Crystals that contain nitrogen: band gaps

I calculated the band gaps of 12 crystals that contain nitrogen with PBE in ABINIT, and the table below lists the results. I used structures relaxed beforehand with PBEsol. Mean atomic masses follow from the formulas alone.

\begin{tabular}{lrr}
\hline
crystal & mean atomic mass (u) & band gap (eV) \\
\hline
AlIn3As3N (P3m1) & 76 & 0.0 \\
HfNbN2 (P-6m2) & 75 & 0.0 \\
GaInN2 (R3m) & 53 & 0.3 \\
ZrNbN2 (P-6m2) & 53 & 0.0 \\
TiMo2N3 (P-6m2) & 47 & 0.0 \\
TiRuCN (P3m1) & 44 & 0.0 \\
ScAlInN3 (P3m1) & 38 & 1.7 \\
YSc2GaN4 (C2/m) & 38 & 0.6 \\
Sc2AlInN4 (I-4m2) & 36 & 1.5 \\
Sc3GaN4 (P-43m) & 33 & 2.0 \\
B2PN (Cm) & 17 & 1.2 \\
AlBN2 (R3m) & 16 & 3.2 \\
\hline
\end{tabular}

As a rough rule, a larger band gap comes with a lower mean atomic mass in these crystals. I note GaInN2 as an exception. Against TiRuCN, it has the larger band gap (0.3 eV against 0.0 eV), while its mean atomic mass is higher (53 u against 44 u). The 4 crystals that contain aluminium have a mean band gap of 1.6 eV, the others one of 0.5 eV.